For 9 point defects in crystals that contain arsenic, distance to the site's neighbours and change in volume per atom were calculated with PET-OMAD-S+D3(BJ), using UPET 0.3.1.

```
crystal      crystal structure                      defect  mean distance to neighbours (Å)  change in volume (%)
Al2Ga3SbAs4                R3m  Si-doped, cell of 30 atoms                           2.3815                  -0.1
AlAs                  wurtzite                    12.5% Zn                           2.4178                   0.0
GaAs               zinc blende                    12.5% Si                           2.3566                  -0.2
MgGa2SnAs4               I-42m  Hg-doped, cell of 40 atoms                           2.5933                   0.9
GaBAs2                     R3m  Cd-doped, cell of 28 atoms                           2.4742                   0.8
In7SbAs6                 I-4m2                    14.3% Sn                           2.7079                   1.0
Ga3In2As4P               I-4m2                      25% Se                           2.6048                   2.4
Al2AsP                      Cm                    8.33% Cd                           2.5237                   1.5
In2AsP                      Pm  Si-doped, cell of 24 atoms                           2.3359                  -2.3
```

In7SbAs6 with 14.3% Sn has the largest distance to the site's neighbours in the table, 2.7079 Å, and Si-doped In2AsP the smallest, 2.3359 Å. The distance to the site's neighbours and the change in volume per atom tend to rise together: a larger distance to the site's neighbours mostly comes with a larger change in volume per atom. Compare Hg-doped MgGa2SnAs4 and Al2AsP with 8.33% Cd: the distance to the site's neighbours is larger for Hg-doped MgGa2SnAs4 (2.5933 Å, against 2.5237 Å), but the change in volume per atom is smaller (0.9 %, against 1.5 %).